This table lists the density of states near the Fermi level, work function and surface energy of 10 films that contain gold, calculated with PBEsol in VASP.

```
crystal            crystal structure    film  DOS within 0.2 eV of the Fermi level (states/eV per atom)  work function (eV)  surface energy (J/m²)
LiAuSn2(10-10)                 P-3m1   7.5 Å                                                       0.36                 3.6                  0.645
Li2Mg4CoAu(11-20)               R-3m   4.5 Å                                                       0.56                 3.6                  0.911
Ga4In2Au3(0001)                P-3m1  10.8 Å                                                       0.36                 4.0                  0.659
MgAu(110)                  CsCl type  18.4 Å                                                       0.32                 4.1                  0.965
InAuSn(10-11)                   R-3m   8.0 Å                                                       0.34                 4.2                  0.669
VZn2Au(110)                   P4/mmm   7.7 Å                                                       0.54                 4.5                  1.519
CuAu3Sn4(100)                   C2/m  16.1 Å                                                       0.44                 4.6                  1.028
GaCoAgAu(110)                   P4mm   8.2 Å                                                       0.77                 4.8                  1.308
CuAu(100)                       Pmmn   4.2 Å                                                       0.35                 4.9                  1.502
AgAu2Pt3(010)                   Amm2   6.9 Å                                                       0.71                 5.0                  1.724
```

Across the table, the surface energy mostly rises with the work function, though not in every case. One case that departs from this is GaCoAgAu(110), whose work function of 4.8 eV exceeds the 4.5 eV of VZn2Au(110), while its surface energy of 1.308 J/m² is lower than the 1.519 J/m² of VZn2Au(110).